## Results for films that contain tin: surface energy, work function and mean nearest-neighbour distance

For 17 films that contain tin, the surface energy, work function and mean nearest-neighbour distance were calculated with PBE, using the unnamed code, and are collected in the following table.

| crystal | crystal structure | film | surface energy (J/m²) | work function (eV) | mean nearest-neighbour distance (Å) |
|---|---|---|---|---|---|
| Si3GeSn2C4(11-20) | P3m1 | 5.2 Å | 1.1 | 4.661 | 1.96 |
| Si6Ge2SnC3(010) | Cm | 10.8 Å | 1.2 | 4.765 | 2.03 |
| TaSi2SnC2(11-20) | P3m1 | 9.3 Å | 1.4 | 4.459 | 2.04 |
| Si2Ge3Sn2C(010) | Cm | 9.7 Å | 0.4 | 4.426 | 2.25 |
| LiNi2Sn(110) | Heusler | 4.2 Å | 0.9 | 3.826 | 2.53 |
| Ti2NiSn(100) | Ama2 | 9.1 Å | 1.2 | 4.154 | 2.56 |
| CuPd3Sn4(10-10) | P-3m1 | 3.6 Å | 0.8 | 4.416 | 2.60 |
| NiCuAgSn(110) | F-43m | 4.4 Å | 0.8 | 4.197 | 2.62 |
| Sn4As3(10-11) | R-3m | 3.6 Å | 0.5 | 4.394 | 2.70 |
| CuSn4(110) | Ccce | 8.5 Å | 0.4 | 4.037 | 2.70 |
| AuPdSn8(010) | C222 | 11.8 Å | 0.3 | 3.998 | 2.81 |
| AuSn(10-10) | NiAs type | 7.6 Å | 0.5 | 4.141 | 2.83 |
| InAuSn(001) | C2/m | 11.6 Å | 0.3 | 4.081 | 2.86 |
| InSn(10-10) | NiAs type | 15.9 Å | 0.4 | 3.996 | 3.08 |
| Sn3Bi2(0001) | P-3m1 | 21.0 Å | 0.2 | 3.953 | 3.14 |
| La2Sn(10-10) | P6_3/mmc | 19.7 Å | 0.8 | 3.191 | 3.18 |
| Ba4CdHgSn2(10-10) | R-3m | 5.2 Å | 0.5 | 2.332 | 3.43 |

A tendency can be seen for the work function to be smaller where the mean nearest-neighbour distance is larger. Against this tendency, AuSn(10-10) has a larger mean nearest-neighbour distance than LiNi2Sn(110) (2.83 Å against 2.53 Å) and still a larger work function (4.141 eV against 3.826 eV). Of all crystals listed, Ba4CdHgSn2(10-10) has the largest mean nearest-neighbour distance, at 3.43 Å, and Si3GeSn2C4(11-20) the smallest, at 1.96 Å.